**Notes on elastic constant C12 and mean nearest-neighbour distance in crystals of the NiAs type**

For each of 15 crystals of the NiAs type, the elastic constant C12 and mean nearest-neighbour distance were calculated with PET-OMat-S, using UPET, and are entered in the table.

```json
[
  {"crystal": "AuBi", "C12 (GPa)": 74.5, "mean nearest-neighbour distance (Å)": 2.933},
  {"crystal": "PdPb", "C12 (GPa)": 77.1, "mean nearest-neighbour distance (Å)": 2.860},
  {"crystal": "NiSe", "C12 (GPa)": 98.2, "mean nearest-neighbour distance (Å)": 2.500},
  {"crystal": "ZrTe", "C12 (GPa)": 42.6, "mean nearest-neighbour distance (Å)": 2.936},
  {"crystal": "ZrN", "C12 (GPa)": 135.6, "mean nearest-neighbour distance (Å)": 2.300},
  {"crystal": "RhPb", "C12 (GPa)": 90.8, "mean nearest-neighbour distance (Å)": 2.784},
  {"crystal": "HfN", "C12 (GPa)": 143.6, "mean nearest-neighbour distance (Å)": 2.303},
  {"crystal": "ScTe", "C12 (GPa)": 38.9, "mean nearest-neighbour distance (Å)": 2.962},
  {"crystal": "TaN", "C12 (GPa)": 241.2, "mean nearest-neighbour distance (Å)": 2.244},
  {"crystal": "PtBi", "C12 (GPa)": 89.8, "mean nearest-neighbour distance (Å)": 2.852},
  {"crystal": "MoN", "C12 (GPa)": 234.4, "mean nearest-neighbour distance (Å)": 2.179},
  {"crystal": "PtPb", "C12 (GPa)": 70.4, "mean nearest-neighbour distance (Å)": 2.829},
  {"crystal": "AlRh", "C12 (GPa)": 89.9, "mean nearest-neighbour distance (Å)": 2.585},
  {"crystal": "NiS", "C12 (GPa)": 116.8, "mean nearest-neighbour distance (Å)": 2.375},
  {"crystal": "CoAg", "C12 (GPa)": 122.3, "mean nearest-neighbour distance (Å)": 2.710}
]
```

Where the mean nearest-neighbour distance is larger, the elastic constant C12 tends to be lower. Compare PdPb with PtPb: PdPb has the larger mean nearest-neighbour distance (2.860 Å against 2.829 Å) but the higher elastic constant C12 (77.1 GPa against 70.4 GPa).